# Crystals of space group C2/m that contain gallium and their calculated band gap, mean nearest-neighbour distance and density

The following table gives calculated values of band gap, mean nearest-neighbour distance and density for 8 crystals of space group C2/m that contain gallium. The calculations were carried out in VASP at the r2SCAN level.

```
crystal       band gap (eV)  mean nearest-neighbour distance (Å)  density (g/cm³)
AlGaInTe3               0.0                               2.9036             6.04
GaAuTe2                 0.0                               2.8941             8.90
AlGa                    0.0                               2.7989             4.86
TaGa6W                  0.0                               2.6660            10.63
Ga3Pd7                  0.0                               2.5404            10.78
Y6Sc4GaInN12            0.9                               2.2698             5.59
LaSc6GaN8               0.0                               2.1611             5.00
Ga3AlN4                 1.9                               2.0623             6.64
```

The mean nearest-neighbour distance spans a range from 2.0623 Å for Ga3AlN4 up to 2.9036 Å for AlGaInTe3. Crystals with a larger mean nearest-neighbour distance tend to have a smaller band gap, although the trend is not strict. Not all crystals follow the trend, as Y6Sc4GaInN12 and LaSc6GaN8 show. The mean nearest-neighbour distance is larger for Y6Sc4GaInN12 (2.2698 Å versus 2.1611 Å), but the band gap of Y6Sc4GaInN12, 0.9 eV, is larger than that of LaSc6GaN8, 0.0 eV.